### Maximum atomic spin moment and maximum gap near the Fermi level of point defects in crystals that contain oxygen

The table lists the maximum atomic spin moment and maximum gap near the Fermi level of 11 point defects in crystals that contain oxygen. All values were calculated with PBEsol+D3(BJ) in VASP. The geometries used here come from an earlier relaxation with r2SCAN.

| crystal | crystal structure | defect | max. spin moment of an atom (μB) | max. gap near the Fermi level (eV) |
|---|---|---|---|---|
| ZnCdC2O6 | R-3 | C vacancy, cell of 39 atoms | 0.962 | 1.7 |
| Si3GeO8 | C2 | F interstitial, cell of 25 atoms | 0.519 | 3.9 |
| MgO | wurtzite | 2.78% N | 0.497 | 2.1 |
| MgZn2O3 | Pmm2 | 12.5% Ag | 0.283 | 0.9 |
| Na3ClO | Pm-3m | Na vacancy, cell of 34 atoms | 0.279 | 2.2 |
| SnSiO4 | C222_1 | Bi-doped, cell of 24 atoms | 0.245 | 1.9 |
| CO2 | P4_12_12 | 12.5% Sb | 0.239 | 2.9 |
| SiGe3O8 | C2 | In-doped, cell of 24 atoms | 0.235 | 3.4 |
| SiGeN2O | Cm | Sb-doped, cell of 35 atoms | 0.218 | 1.6 |
| MgO2 | Pa-3 | 6.25% B | 0.112 | 2.1 |
| K6Si2O7 | P2_1/c | H interstitial, cell of 31 atoms | 0.098 | 2.9 |

Of the crystals listed, the F interstitial in Si3GeO8 has the largest maximum gap near the Fermi level, at 3.9 eV. The smallest maximum gap near the Fermi level belongs to MgZn2O3 with 12.5% Ag, at 0.9 eV. Knowing the maximum atomic spin moment of a crystal in this table says little about its maximum gap near the Fermi level.